Using VASP with LDA, I obtained maximum gap near the Fermi level and maximum shift of a host atom for 6 point defects in crystals that contain bromine. These are listed in the table.

| crystal | crystal structure | defect | max. gap near the Fermi level (eV) | max. shift of a host atom (Å) |
|---|---|---|---|---|
| Li6BrCl5 | P2/m | Li vacancy (site 4 of 4), cell of 23 atoms | 6.1 | 0.213 |
| RbKIBr | R3m | Br-on-I antisite, cell of 28 atoms | 3.7 | 0.123 |
| CsPb2Br5 | I4/mcm | Br vacancy (4-fold site), cell of 31 atoms | 2.4 | 0.074 |
| RbBr | P4/mmm | Br interstitial, +1% biaxial strain in the (001) plane, cell of 33 atoms | 2.1 | 0.839 |
| MgSn2Br6 | P-31m | Mg-on-Sn antisite, cell of 27 atoms | 1.8 | 0.247 |
| Sr4SiIBr3 | P-43m | Sr vacancy, cell of 35 atoms | 0.2 | 2.472 |

The largest maximum gap near the Fermi level in the table belongs to the Li vacancy in Li6BrCl5 (6.1 eV), the smallest to the Sr vacancy in Sr4SiIBr3 (0.2 eV). On the whole, a larger maximum gap near the Fermi level goes with a smaller maximum shift of a host atom in this table. An exception is the Li vacancy in Li6BrCl5: its maximum gap near the Fermi level (6.1 eV) is larger than that of the Br vacancy in CsPb2Br5 (2.4 eV), yet its maximum shift of a host atom (0.213 Å) is larger than that of the Br vacancy in CsPb2Br5 (0.074 Å).